None of the numbers in this table were measured. They are the minimum direct gap, effective hole mass, lattice parameter c and formation energy of 6 crystals of space group I-42d, computed with MS1 in VASP 6.6.1.

| crystal | minimum direct gap (eV) | hole mass (mₑ) | c (Å) | formation energy (eV/atom) |
|---|---|---|---|---|
| CaTiN2 | 3.071 | 1.245 | 8.01 | -1.38 |
| TiZnN2 | 2.826 | 0.962 | 9.19 | -0.85 |
| BeGeN2 | 3.812 | 0.545 | 8.43 | -0.70 |
| Al2GeSe | 1.824 | 0.570 | 11.61 | -0.42 |
| MgGeN2 | 3.071 | 0.591 | 8.61 | -0.63 |
| TiCdN2 | 2.848 | 0.969 | 9.26 | -0.67 |

The lattice parameter c and the minimum direct gap are broadly linked in an inverse way, in that crystals with a larger lattice parameter c mostly show a smaller minimum direct gap. Compare BeGeN2 and CaTiN2: the lattice parameter c is larger for BeGeN2 (8.43 Å, against 8.01 Å), while the minimum direct gap is larger (3.812 eV, against 3.071 eV). The largest minimum direct gap belongs to BeGeN2 (3.812 eV), while Al2GeSe has the smallest (1.824 eV).